Computed maximum zone-centre phonon frequency without LO shift, density of states near the Fermi level, Fermi velocity and minimum optical phonon frequency of crystals of four elements

Listed are 7 crystals of four elements with their maximum zone-centre phonon frequency without LO shift, density of states near the Fermi level, Fermi velocity and minimum optical phonon frequency, all calculated with PBEsol as implemented in VASP 6.6.1.

```
crystal           max. phonon at Γ, no LO shift (cm⁻¹)  DOS within 0.2 eV of the Fermi level (states/eV per atom)  mean Fermi velocity (×10⁵ m/s)  min. optical phonon at Γ (cm⁻¹)
CdSiTeC (R3m)                                      865                                                      0.187                             3.4                             65.9
AlWCO (P3m1)                                       858                                                      0.429                             3.3                            112.6
TiAlPtW (P4mm)                                     333                                                      0.766                             3.5                            116.3
LiCdPdSn (F-43m)                                   312                                                      0.252                            10.2                            121.9
CuHgTeS (P3m1)                                     301                                                      0.430                             4.7                             34.4
TiTaRuW (F-43m)                                    290                                                      0.548                             4.7                            159.3
HgPbTeS (R3m)                                      171                                                      0.247                             5.0                             53.5
```

CdSiTeC has the highest maximum zone-centre phonon frequency without LO shift in the table (865 cm⁻¹), and HgPbTeS has the lowest maximum zone-centre phonon frequency without LO shift (171 cm⁻¹). The maximum zone-centre phonon frequency without LO shift tends to run against the Fermi velocity: a higher Fermi velocity usually comes with a lower maximum zone-centre phonon frequency without LO shift. LiCdPdSn and TiTaRuW go against this tendency: LiCdPdSn has the higher Fermi velocity (10.2 ×10⁵ m/s against 4.7 ×10⁵ m/s), yet its maximum zone-centre phonon frequency without LO shift is higher (312 cm⁻¹ against 290 cm⁻¹).